For 14 crystals that contain indium, the formation energies were calculated with LDA, using Quantum ESPRESSO. The results are gathered in the table below. Unlike the other columns, the mean atomic mass does not come from the calculations but from the formula of each crystal.

```
crystal	formation energy (eV/atom)	mean atomic mass (u)
In3Rh (P4_2/mnm)	-0.34	112
Y2ScAlGaIn3N8 (Cm)	-0.96	48
Sc2InN3 (C2/m)	-1.53	41
In2BSb3 (I-4m2)	0.29	101
AlIn2AsP2 (P-3m1)	-0.14	66
InCoTeSe (P3m1)	-0.20	95
AlIn2P3 (P-3m1)	-0.14	58
InAlN2 (R3m)	-0.85	42
In2TeS (Ama2)	-0.35	97
AlIn6As7 (I-4m2)	-0.23	89
AlIn2As3 (P-3m1)	-0.12	80
Al4InBN6 (P3m1)	-1.18	26
Al5InPN5 (P3m1)	-1.27	29
AlGa2In3P6 (Cm)	-0.32	58
```

The formation energy ranges from −1.53 eV/atom for Sc2InN3 to 0.29 eV/atom for In2BSb3. There is a tendency in the table for the formation energy to be higher where the mean atomic mass is higher. The tendency is not without exceptions. Compare In2TeS with AlIn2P3: the mean atomic mass of In2TeS, 97 u, is higher than the 58 u of AlIn2P3, and yet the formation energy of In2TeS, −0.35 eV/atom, is lower than that of AlIn2P3, −0.14 eV/atom. The mean formation energy is −1.16 eV/atom for the 5 crystals that contain nitrogen, and −0.17 eV/atom for those that do not.